For 10 crystals that contain barium, the table gives the volume per atom, density of states near the Fermi level and band gap, as calculated with rev-vdW-DF2 in VASP 6.6.1.

| crystal | volume per atom (Å³) | DOS within 0.2 eV of the Fermi level (states/eV per atom) | band gap (eV) |
|---|---|---|---|
| BaGe2 (CdI2 type) | 27.808 | 0.120 | 0.0 |
| BaSiN2 (P-6m2) | 22.819 | 0.437 | 0.0 |
| Ba2CaOsO6 (Fm-3m) | 14.686 | 0.522 | 0.0 |
| Ba2ZnOsO6 (Fm-3m) | 13.352 | 0.493 | 0.0 |
| Ba2CdOsO6 (Fm-3m) | 14.602 | 0.512 | 0.0 |
| BaGa2 (P6/mmm) | 28.533 | 0.661 | 0.0 |
| Ba2Ge2Se3S3 (C2/m) | 24.672 | 0.200 | 0.0 |
| Ba2NbSbO6 (Pmm2) | 15.177 | 0.130 | 0.0 |
| Ba2N (R-3m) | 33.837 | 0.654 | 0.0 |
| BaRuN2 (R3m) | 17.053 | 0.570 | 0.0 |

The largest volume per atom belongs to Ba2N, at 33.837 Å³. The smallest belongs to Ba2ZnOsO6, at 13.352 Å³. In this table, density of states near the Fermi level and volume per atom show no clear relation.